Computed effective electron mass and minimum direct gap for crystals that contain bismuth

Using SIESTA 5.4.2 with LDA, the effective electron mass and minimum direct gap were calculated for 8 crystals that contain bismuth, and the results are collected below. The crystal structures had been relaxed beforehand with rVV10.

\begin{tabular}{lrrr}
\hline
crystal & structure & electron mass (mₑ) & minimum direct gap (eV) \\
\hline
Sr2NbBiO6 & Pmm2 & 1.614 & 2.05 \\
NbSn2BiO6 & Pmm2 & 0.563 & 1.69 \\
NbPb2BiO6 & Pmm2 & 0.502 & 1.59 \\
Bi4Se3S3 & Pm & 0.576 & 1.04 \\
ScBiSb2Te6 & Cm & 0.357 & 0.57 \\
GeBi2Te4 & R-3m & 0.122 & 0.52 \\
GeBi2Sb2S7 & P3m1 & 0.209 & 0.42 \\
GeBiSbTe4 & R-3m & 0.097 & 0.40 \\
\hline
\end{tabular}

The minimum direct gap ranges from 0.40 eV for GeBiSbTe4 to 2.05 eV for Sr2NbBiO6. In general, the effective electron mass is larger where the minimum direct gap is larger, although the trend is not strict. The tendency does not hold for NbSn2BiO6 compared with Bi4Se3S3. Although the minimum direct gap of NbSn2BiO6 is larger, 1.69 eV as opposed to 1.04 eV, its effective electron mass of 0.563 mₑ is smaller than the 0.576 mₑ of Bi4Se3S3.